The table lists the minimum direct gap, elastic constant C13, linear thermal expansion coefficient at 300 K and entropy at 298 K of 15 crystals of three elements, calculated with PBEsol in Quantum ESPRESSO.

```json
[
  {"crystal": "Ba2PI", "structure": "R-3m", "minimum direct gap (eV)": 1.13, "C13 (GPa)": 20.14, "linear thermal expansion at 300 K (×10⁻⁶/K)": 17.0, "entropy at 298 K (J/(K·mol of atoms))": 47},
  {"crystal": "HfSiO4", "structure": "I4_1/amd", "minimum direct gap (eV)": 5.90, "C13 (GPa)": 150.99, "linear thermal expansion at 300 K (×10⁻⁶/K)": 2.8, "entropy at 298 K (J/(K·mol of atoms))": 15},
  {"crystal": "CsLaS2", "structure": "R-3m", "minimum direct gap (eV)": 2.50, "C13 (GPa)": 24.88, "linear thermal expansion at 300 K (×10⁻⁶/K)": 13.8, "entropy at 298 K (J/(K·mol of atoms))": 40},
  {"crystal": "LiGaTe2", "structure": "I-42d", "minimum direct gap (eV)": 1.74, "C13 (GPa)": 26.27, "linear thermal expansion at 300 K (×10⁻⁶/K)": 9.2, "entropy at 298 K (J/(K·mol of atoms))": 38},
  {"crystal": "Ca2BrN", "structure": "R-3m", "minimum direct gap (eV)": 2.32, "C13 (GPa)": 28.49, "linear thermal expansion at 300 K (×10⁻⁶/K)": 16.0, "entropy at 298 K (J/(K·mol of atoms))": 29},
  {"crystal": "Rb3VO8", "structure": "I-42m", "minimum direct gap (eV)": 1.33, "C13 (GPa)": 17.07, "linear thermal expansion at 300 K (×10⁻⁶/K)": 36.3, "entropy at 298 K (J/(K·mol of atoms))": 28},
  {"crystal": "Sr2ZnN2", "structure": "I4/mmm", "minimum direct gap (eV)": 0.81, "C13 (GPa)": 38.97, "linear thermal expansion at 300 K (×10⁻⁶/K)": 11.0, "entropy at 298 K (J/(K·mol of atoms))": 28},
  {"crystal": "NaTlO2", "structure": "R-3m", "minimum direct gap (eV)": 0.74, "C13 (GPa)": 44.64, "linear thermal expansion at 300 K (×10⁻⁶/K)": 17.3, "entropy at 298 K (J/(K·mol of atoms))": 27},
  {"crystal": "Be2TeSe", "structure": "I-42d", "minimum direct gap (eV)": 2.02, "C13 (GPa)": 47.16, "linear thermal expansion at 300 K (×10⁻⁶/K)": 6.9, "entropy at 298 K (J/(K·mol of atoms))": 24},
  {"crystal": "Ca2AsI", "structure": "R-3m", "minimum direct gap (eV)": 1.68, "C13 (GPa)": 19.22, "linear thermal expansion at 300 K (×10⁻⁶/K)": 19.9, "entropy at 298 K (J/(K·mol of atoms))": 40},
  {"crystal": "ScPO4", "structure": "I4_1/amd", "minimum direct gap (eV)": 4.96, "C13 (GPa)": 120.35, "linear thermal expansion at 300 K (×10⁻⁶/K)": 5.4, "entropy at 298 K (J/(K·mol of atoms))": 14},
  {"crystal": "RbLaO2", "structure": "R-3m", "minimum direct gap (eV)": 3.36, "C13 (GPa)": 33.64, "linear thermal expansion at 300 K (×10⁻⁶/K)": 13.6, "entropy at 298 K (J/(K·mol of atoms))": 32},
  {"crystal": "MgGeN2", "structure": "R-3m", "minimum direct gap (eV)": 2.82, "C13 (GPa)": 54.00, "linear thermal expansion at 300 K (×10⁻⁶/K)": 9.0, "entropy at 298 K (J/(K·mol of atoms))": 15},
  {"crystal": "CaCd2P2", "structure": "P-3m1", "minimum direct gap (eV)": 0.85, "C13 (GPa)": 34.15, "linear thermal expansion at 300 K (×10⁻⁶/K)": 14.2, "entropy at 298 K (J/(K·mol of atoms))": 35},
  {"crystal": "YScN2", "structure": "R3m", "minimum direct gap (eV)": 2.18, "C13 (GPa)": 92.42, "linear thermal expansion at 300 K (×10⁻⁶/K)": 3.8, "entropy at 298 K (J/(K·mol of atoms))": 19}
]
```

Of all entries, HfSiO4 has the highest elastic constant C13, 150.99 GPa, and Rb3VO8 the lowest, 17.07 GPa. Crystals with a higher entropy at 298 K mostly have a lower elastic constant C13, though not without exception.

Against this tendency, LiGaTe2 combines a higher entropy at 298 K than Rb3VO8 (38 J/(K·mol of atoms) against 28 J/(K·mol of atoms)) with an elastic constant C13 that is higher (26.27 GPa against 17.07 GPa). The 5 crystals that contain oxygen have a mean elastic constant C13 of 73.34 GPa, the others a mean of 38.57 GPa.